Elastic constant C13, Debye temperature and Poisson's ratio for crystals of four elements

The following table gives elastic constant C13, Debye temperature and Poisson's ratio for 9 crystals of four elements. These are calculated values, obtained with UPET at the PET-OMat-S level.

```
crystal	C13 (GPa)	elastic Debye temperature (K)	Poisson's ratio
LiScCoH5 (P4/nmm)	22.42	565.7	0.230
Zr2Hf3CN4 (R3m)	160.48	526.4	0.251
Ta2ReMoP4 (P3m1)	145.51	451.2	0.261
TiTaWC3 (I4mm)	170.38	585.0	0.266
GaIn6SbAs6 (R3m)	25.00	236.4	0.271
Al6Co3PtRu2 (P4/mmm)	132.88	472.5	0.288
Al3NiRhIr (P4mm)	161.84	432.1	0.303
TiTaW5Mo (R3m)	198.56	303.8	0.348
YGaIn2O6 (P-6m2)	91.69	392.3	0.352
```

There is a general tendency for the Debye temperature to be lower where the Poisson's ratio is higher. Compare TiTaWC3 with Zr2Hf3CN4: Poisson's ratio 0.266 against 0.251, Debye temperature 585.0 K against 526.4 K. Here the higher Poisson's ratio comes with a higher Debye temperature, contrary to the tendency.